Calculated formation energy and volume per atom of crystals that contain carbon

Listed: formation energy and volume per atom of 14 crystals that contain carbon, computed with PBE in Quantum ESPRESSO 7.5.

| crystal | formation energy (eV/atom) | volume per atom (Å³) |
|---|---|---|
| SnC (P6_3mc) | 0.7554 | 16.4 |
| Si9Sn2C (P3) | 0.1493 | 20.2 |
| Ca3HfAs2C (P-6m2) | -0.4972 | 24.3 |
| Ta5MoC6 (Cmmm) | -0.5393 | 11.1 |
| TiTa5C6 (P-3m1) | -0.7202 | 11.0 |
| Al6As2C3 (R-3m) | -0.0401 | 15.3 |
| TiSiC2 (P6_3mc) | -0.1354 | 11.8 |
| Si14GeC (P-42m) | 0.0814 | 19.1 |
| Ta2Nb3C2N3 (Amm2) | -0.8072 | 11.2 |
| HfTa5C6 (C2/m) | -0.7298 | 11.4 |
| Zr3SiC4 (P6_3mc) | -0.3115 | 14.3 |
| Ti3AlC (Pm-3m) | -0.6335 | 14.6 |
| TiTa2CN2 (Cm) | -0.9190 | 11.4 |
| Ti4CN (C2/m) | -0.9954 | 13.1 |

The volume per atom ranges from 11.0 Å³ for TiTa5C6 to 24.3 Å³ for Ca3HfAs2C. A larger volume per atom mostly goes with a higher formation energy here. Against this trend, the formation energy of Ti4CN (-0.9954 eV/atom) is lower than that of Ta5MoC6 (-0.5393 eV/atom), even though the volume per atom of Ti4CN (13.1 Å³) is larger than that of Ta5MoC6 (11.1 Å³). The 5 crystals that contain tantalum have a mean volume per atom of 11.2 Å³, the others a mean of 16.6 Å³.